# Calculated maximum shift of a host atom, outward shift of the neighbours and gap between filled and empty levels of point defects in crystals that contain selenium

All of the numbers in the following table come from calculations with rev-vdW-DF2, run in VASP 6.6.1. They give the maximum shift of a host atom, outward shift of the neighbours and gap between filled and empty levels of 11 point defects in crystals that contain selenium.

```
crystal     crystal structure                                                      defect  max. shift of a host atom (Å)  mean outward shift of neighbours (Å)  gap between filled and empty levels (eV)
HfPtSe2S2                  Pm  S-on-Se antisite (next to 1 Hf and 2 Pt), cell of 24 atoms                          0.032                                   0.0                                      0.55
Sb4Te2Se3S                 Cm            S-on-Se antisite (site 1 of 3), cell of 30 atoms                          0.053                                   0.0                                      0.48
W2Te3Se                  P3m1                         Te-on-Se antisite, cell of 24 atoms                          0.058                                   0.1                                      0.74
W4TeSe7                  P3m1                  Se vacancy (site 6 of 7), cell of 35 atoms                          0.086                                  −0.1                                      0.44
GeSe                      R3m                         Ge-on-Se antisite, cell of 32 atoms                          0.093                                  −0.1                                      0.00
Mo2TeSeS2                P3m1                   S vacancy (site 4 of 4), cell of 35 atoms                          0.138                                   0.0                                      0.00
WTeSe                    P3m1                  Se vacancy (site 4 of 4), cell of 35 atoms                          0.151                                  −0.1                                      0.33
WMoSe3S                  P3m1                          Se-on-W antisite, cell of 24 atoms                          0.188                                   0.1                                      0.00
WMoTe2Se2               P-6m2                          W-on-Te antisite, cell of 24 atoms                          0.211                                  −0.2                                      0.00
Mo4TeSe4S3               P3m1            Mo-on-S antisite (site 1 of 3), cell of 36 atoms                          0.324                                  −0.2                                      0.00
Ga2SeS                  P-6m2  S-on-Ga antisite (next to 1 Ga and 3 Se), cell of 32 atoms                          0.819                                   0.2                                      0.23
```

The maximum shift of a host atom and the gap between filled and empty levels generally move in opposite directions here: where the maximum shift of a host atom is larger, the gap between filled and empty levels is usually smaller. The comparison of the S-on-Ga antisite in Ga2SeS with the Ge-on-Se antisite in GeSe goes against the trend. Although the S-on-Ga antisite in Ga2SeS has the larger maximum shift of a host atom of the two, 0.819 Å rather than 0.093 Å, its gap between filled and empty levels is larger: 0.23 eV against 0.00 eV. Among the crystals listed, 4 contain molybdenum. Their gap between filled and empty levels averages 0.00 eV, compared with 0.40 eV for the others.